Calculations with PBEsol in VASP have given us the net spin moment per atom and work function of 9 films with (110) faces, which are set out in the table below.

\begin{tabular}{lrrrr}
\hline
crystal & crystal structure & film & net moment per atom (μB) & work function (eV) \\
\hline
EuO(110) & – & 9 Å, Eu at the surface & 3.5 & 2.389 \\
Fe2CoNi(110) & – & 8 Å, Ni at the surface & 2.0 & 4.796 \\
FeNi(110) & P4/mmm & 5.1 Å & 1.8 & 4.715 \\
Co(110) & fcc & 7.4 Å & 1.7 & 4.485 \\
Fe2CoMo(110) & – & 8 Å, Mo at the surface & 1.3 & 4.867 \\
Mn3Cd2Te5(110) & – & 10 Å, Cd at the surface & 1.3 & 3.933 \\
Mn3Zn2Te5(110) & – & 10 Å, Zn at the surface & 1.3 & 4.328 \\
CoCu2(110) & I4/mmm & 6.9 Å & 0.6 & 4.686 \\
InNi6Pd(110) & – & 8 Å, In at the surface & 0.4 & 4.718 \\
\hline
\end{tabular}

Within this set, the work function does not follow the net spin moment per atom in any recognisable way. Of all the entries, EuO(110) shows the largest net spin moment per atom, namely 3.5 μB, and InNi6Pd(110) the smallest, namely 0.4 μB.